This entry covers 11 point defects in crystals that contain nitrogen. Their distance to the site's neighbours and change in volume per atom come from PBE calculations run in Quantum ESPRESSO.

| crystal | crystal structure | defect | mean distance to neighbours (Å) | change in volume (%) |
|---|---|---|---|---|
| InN | rock salt | 6.25% Si | 2.56 | 5.04 |
| B5PN4 | R3m | 25% C | 1.64 | 2.25 |
| ZrHf3N4 | Pm-3m | 25% C | 2.29 | 1.84 |
| Ga2InN3 | P3m1 | Pb-doped, cell of 36 atoms | 2.24 | 1.36 |
| Ti2CN | I4_1/amd | 25% B | 2.18 | 1.28 |
| Sc5AlN6 | C2/m | C-doped, cell of 24 atoms | 2.26 | 0.94 |
| BN | I-4m2 | C-doped, −2% biaxial strain in the (001) plane, cell of 32 atoms | 1.57 | 0.61 |
| Cs3Y3N2 | P-62m | S-doped, cell of 24 atoms | 2.79 | 0.21 |
| B3AsN2 | Cm | Be-doped, cell of 36 atoms | 1.62 | 0.21 |
| Zr2AlN | P6_3/mmc | 25% O | 2.32 | -0.35 |
| In6PN5 | Cm | Ga-doped, cell of 36 atoms | 2.11 | -1.49 |

Looking at the distance to the site's neighbours, C-doped BN is at the low end of the table with 1.57 Å and S-doped Cs3Y3N2 at the high end with 2.79 Å. In this table, the distance to the site's neighbours and the change in volume per atom show no clear relation. Averaged over the 3 crystals that contain boron, the distance to the site's neighbours is 1.61 Å. For the rest it is 2.34 Å.